# Minimum direct gap, ionisation energy and electron affinity for films with (110) faces

VASP 6.6.1 was used with HSE06 to calculate the minimum direct gap, ionisation energy and electron affinity of the 10 films with (110) faces tabulated below. The crystal structures had been relaxed beforehand with PBEsol, not with the method used for these calculations.

| crystal | crystal structure | film | minimum direct gap (eV) | ionisation energy (eV) | electron affinity (eV) |
|---|---|---|---|---|---|
| PbCl2(110) | fluorite | 12.2 Å | 4.37 | 7.2 | 2.98 |
| NaI(110) | rock salt | 4.5 Å | 4.43 | 6.5 | 2.08 |
| Cs2PtI2Br4(110) | – | 8 Å, I at the surface | 1.83 | 6.3 | 4.55 |
| InAlN2(110) | I-42d | 8.3 Å | 2.15 | 6.0 | 3.92 |
| InP(110) | – | 8 Å, P at the surface | 2.04 | 5.6 | 3.66 |
| GaAs(110) | zinc blende | 22.0 Å | 1.56 | 5.3 | 3.80 |
| CaTe(110) | rock salt | 4.5 Å | 2.99 | 5.2 | 2.26 |
| YbH2(110) | Pnma | 4.4 Å | 3.83 | 5.1 | 1.29 |
| LiH(110) | rock salt | 9.9 Å | 3.95 | 4.9 | 0.98 |
| BaS(110) | rock salt | 11.2 Å | 2.50 | 4.3 | 1.77 |

Cs2PtI2Br4(110) has the largest electron affinity of all entries, at 4.55 eV. At the other end is LiH(110), with 0.98 eV. On the whole, minimum direct gap and electron affinity move in opposite directions: where the minimum direct gap is larger, the electron affinity tends to be smaller. PbCl2(110) and BaS(110) go against this tendency. The minimum direct gap of PbCl2(110) is larger (4.37 eV compared with 2.50 eV), but its electron affinity, at 2.98 eV, is larger than the 1.77 eV of BaS(110). Likewise, NaI(110) has a larger minimum direct gap than YbH2(110) (4.43 eV versus 3.83 eV), whilst its electron affinity is larger (2.08 eV versus 1.29 eV).